Computed values: ionisation energy, minimum direct gap and electron affinity of films that contain oxygen

Each row is one of 7 films that contain oxygen. The ionisation energy, minimum direct gap and electron affinity come from calculations with r2SCAN+D4. The program was VASP 6.6.1. The calculations used structures already relaxed with a different method, PBE.

```
crystal,crystal structure,film,ionisation energy (eV),minimum direct gap (eV),electron affinity (eV)
CdO(110),zinc blende,9.1 Å,5.87,0.8,5.1
SiO2(0001),P3_221,11.0 Å,8.73,4.3,4.5
Mg3ZnO4(11-20),P3m1,6.6 Å,5.73,2.8,2.9
MgO(110),zinc blende,9.8 Å,5.80,3.6,2.4
LaCuSO(100),P4/nmm,8.0 Å,4.06,2.1,2.2
Al2O3(0001),R-3c,8.7 Å,6.88,5.5,1.4
Li2SO4(100),P2_1/c,8.1 Å,7.57,6.6,1.0
```

The ionisation energy ranges from 4.06 eV for LaCuSO(100) to 8.73 eV for SiO2(0001). Crystals with a higher ionisation energy tend to have a larger minimum direct gap as well. The rule is not strict. CdO(110) and Mg3ZnO4(11-20) break the pattern. With 5.87 eV against 5.73 eV, CdO(110) has the higher ionisation energy. Its minimum direct gap of 0.8 eV is smaller than the 2.8 eV of Mg3ZnO4(11-20). CdO(110) and MgO(110) have almost the same ionisation energy: 5.87 eV and 5.80 eV. Their minimum direct gap differs clearly, 0.8 eV against 3.6 eV.